Calculated formation energy and density of states near the Fermi level for crystals of space group I4mm

The formation energy and density of states near the Fermi level in this table come from r2SCAN calculations in GPAW and cover 9 crystals of space group I4mm. The mean atomic mass needs no calculation and follows directly from each formula.

| crystal | formation energy (eV/atom) | mean atomic mass (u) | DOS within 0.2 eV of the Fermi level (states/eV per atom) |
|---|---|---|---|
| AlWMo | -0.086 | 102 | 0.74 |
| TaSbS5 | -0.255 | 66 | 0.44 |
| AlNiCu | -0.344 | 50 | 0.43 |
| HgPb2Te2Se | -0.368 | 158 | 0.38 |
| SrPd2GeAs | -0.806 | 90 | 0.45 |
| HfTiNbC3 | -0.949 | 59 | 0.24 |
| Nb2VCN2 | -0.998 | 46 | 0.43 |
| ZrTi2CN2 | -1.631 | 38 | 0.33 |
| ZrTiNbN3 | -1.642 | 46 | 0.40 |

Crystals with a higher formation energy mostly have a higher mean atomic mass as well, though not in every case. One exception is TaSbS5: its formation energy is higher than that of HgPb2Te2Se (-0.255 eV/atom against -0.368 eV/atom), yet its mean atomic mass is lower (66 u against 158 u). I also found AlNiCu and SrPd2GeAs going against it. With -0.344 eV/atom against -0.806 eV/atom, AlNiCu has a higher formation energy than SrPd2GeAs, while its mean atomic mass of 50 u is lower than that of SrPd2GeAs, which is 90 u.

Whether these crystals can all be made is outside what the calculations show, and a few of them exist only on paper.